Let's start with the table. It has 12 films with (0001) faces, and the work function and surface energy for each come from calculations with PBEsol in VASP.

| crystal | crystal structure | film | work function (eV) | surface energy (J/m²) |
|---|---|---|---|---|
| Rh3Si2(0001) | P-3m1 | 15.1 Å | 4.76 | 1.925 |
| CdAg3(0001) | P6_3/mmc | 9.6 Å | 4.67 | 0.904 |
| Ag(0001) | hcp | 9.5 Å | 4.63 | 0.975 |
| Ga3Pt2(0001) | P-3m1 | 15.7 Å | 4.45 | 1.254 |
| Zr3N2(0001) | R-3c | 7.8 Å | 4.43 | 2.629 |
| VGe2(0001) | P6_222 | 10.9 Å | 4.34 | 1.765 |
| ZnAlGa(0001) | R-3m | 13.8 Å | 4.32 | 0.694 |
| Ti3Al(0001) | P6_3/mmc | 6.9 Å | 4.25 | 2.224 |
| TaSi2(0001) | P6_222 | 10.9 Å | 4.25 | 2.627 |
| Pr(0001) | hcp | 8.3 Å | 3.43 | 1.073 |
| Ti(0001) | P6/mmm | 6.5 Å | 3.39 | 2.091 |
| Na(0001) | hcp | 6.2 Å | 3.03 | 0.215 |

Among these crystals, Zr3N2(0001) has the highest surface energy, 2.629 J/m², while Na(0001) has the lowest, 0.215 J/m². Work function and surface energy don't seem to be connected in any clear way for these crystals. If you look at Ga3Pt2(0001) and Zr3N2(0001), the work function is close, 4.45 eV versus 4.43 eV, but the surface energy is 1.254 J/m² versus 2.629 J/m², which is a clear difference.